**Maximum shift of a host atom and outward shift of the neighbours of point defects in crystals that contain aluminium**

All values in this table were calculated with PET-OMat-S, using UPET. It covers the maximum shift of a host atom and outward shift of the neighbours of 10 point defects in crystals that contain aluminium.

| crystal | crystal structure | defect | max. shift of a host atom (Å) | mean outward shift of neighbours (Å) |
|---|---|---|---|---|
| AlGa5As6 | R3 | As vacancy (site 4 of 4), cell of 47 atoms | 0.5 | -0.15 |
| Al4CuAu | I422 | Cu-on-Au antisite, cell of 24 atoms | 0.1 | -0.09 |
| TaAl3 | I4/mmm | Al vacancy (site 1 of 2), cell of 35 atoms | 0.1 | -0.03 |
| Al3As2P | P3m1 | Al vacancy (next to 3 As and 1 P), cell of 23 atoms | 0.1 | -0.02 |
| GaAl3N4 | Pm-3m | N vacancy (next to 6 Al), cell of 31 atoms | 0.0 | 0.01 |
| GaAlP2 | R3m | Al vacancy, cell of 27 atoms | 0.6 | 0.01 |
| AlIn2N3 | Cm | N vacancy (site 6 of 6), cell of 35 atoms | 0.3 | 0.07 |
| Al2CuO4 | Imma | Cu-on-Al antisite (6-fold site), cell of 28 atoms | 0.2 | 0.12 |
| Al3InAs3P | Pm | Al-on-P antisite, cell of 32 atoms | 0.2 | 0.15 |
| YAlInN3 | P3m1 | Al vacancy, cell of 23 atoms | 0.2 | 0.17 |

Sorting the entries by maximum shift of a host atom did not bring any order into the outward shift of the neighbours. A mean maximum shift of a host atom of 0.4 Å was found for the 3 crystals that contain gallium, compared with 0.2 Å for the remainder. The largest maximum shift of a host atom in the table belonged to the Al vacancy in GaAlP2, at 0.6 Å, and the smallest to the N vacancy in GaAl3N4, at 0.0 Å.